The following entries cover 9 point defects in crystals that contain oxygen. Their gap between filled and empty levels and maximum atomic spin moment are calculated values, obtained with HSE06@PBE in GPAW. All structures used here had first been relaxed with PBEsol.

| crystal | crystal structure | defect | gap between filled and empty levels (eV) | max. spin moment of an atom (μB) |
|---|---|---|---|---|
| Na2GeO3 | Cmc2_1 | Sb-doped, cell of 36 atoms | 1.2 | 0.152 |
| Ta2O5 | C2/c | 5% N | 1.3 | 0.244 |
| AlPO4 | I-4 | Sn-doped, cell of 30 atoms | 1.4 | 0.267 |
| AlH6ClO4 | C2/c | Se-doped, cell of 48 atoms | 1.8 | 0.368 |
| LaTaO4 | Cmc2_1 | Ru-doped, cell of 24 atoms | 2.4 | 1.887 |
| SiGeO4 | P2_1 | Ge vacancy, cell of 23 atoms | 2.5 | 0.581 |
| Si3GeO8 | P-4 | Si vacancy (site 2 of 2), cell of 23 atoms | 2.5 | 0.503 |
| HfO2 | P2_12_12 | 12.5% N | 2.6 | 0.273 |
| LiTaO3 | Cmcm | Mo-doped, cell of 30 atoms | 3.0 | 0.787 |

There is a general tendency for the gap between filled and empty levels to be larger in crystals with a larger maximum atomic spin moment. Compared with HfO2 with 12.5% N, Ru-doped LaTaO4 has the larger maximum atomic spin moment (1.887 μB against 0.273 μB) and yet the smaller gap between filled and empty levels (2.4 eV against 2.6 eV). The gap between filled and empty levels ranges from 1.2 eV for Sb-doped Na2GeO3 to 3.0 eV for Mo-doped LiTaO3.